Here we look at 15 point defects in crystals that contain arsenic. Their distance to the site's neighbours and change in volume per atom, given in the table, come from calculations with MACE-MPA-0 carried out in MACE.

| crystal | crystal structure | defect | mean distance to neighbours (Å) | change in volume (%) |
|---|---|---|---|---|
| Al2CuAsSe2 | I-4m2 | Sb-doped, cell of 30 atoms | 2.57 | 1.7 |
| Ga2SbAs | R3m | Te-doped, cell of 28 atoms | 2.74 | 0.2 |
| In3SbAs2 | I-4m2 | Te-doped, cell of 30 atoms | 2.93 | 0.6 |
| AlGaSbAs | R3m | Pb-doped, cell of 28 atoms | 2.84 | 2.8 |
| Al2AsP | P-4m2 | 10% S | 2.49 | -0.4 |
| GaB5As3P3 | P3m1 | Zn-doped, cell of 36 atoms | 2.26 | 0.2 |
| Al3Sb2As | P3m1 | 6.25% Si | 2.46 | -1.0 |
| ZnSiAsP | Cc | Al-doped, cell of 32 atoms | 2.41 | 1.0 |
| Ga4InAs4P | Cm | 8.33% Zn | 2.45 | 0.1 |
| InAs | zinc blende | 6.25% Mg | 2.63 | -0.5 |
| ZnIn2SnAs4 | I-42m | P-doped, cell of 32 atoms | 2.55 | -0.8 |
| EuNi2As2 | I4/mmm | 25% Cu | 2.43 | 1.5 |
| Al2Ga2SbAs3 | Fmm2 | Si-doped, cell of 32 atoms | 2.48 | -0.7 |
| VCrAs2 | Pmc2_1 | 25% P | 2.55 | -4.2 |
| BaAgAs | P6_3/mmc | S-doped, cell of 24 atoms | 2.79 | -0.2 |

Of all the crystals in the table, Te-doped In3SbAs2 has the largest distance to the site's neighbours, 2.93 Å, and Zn-doped GaB5As3P3 the smallest, 2.26 Å. No clear connection between the change in volume per atom and the distance to the site's neighbours can be read from these values. The 4 crystals that contain phosphorus have a mean distance to the site's neighbours of 2.40 Å, while the others average 2.63 Å.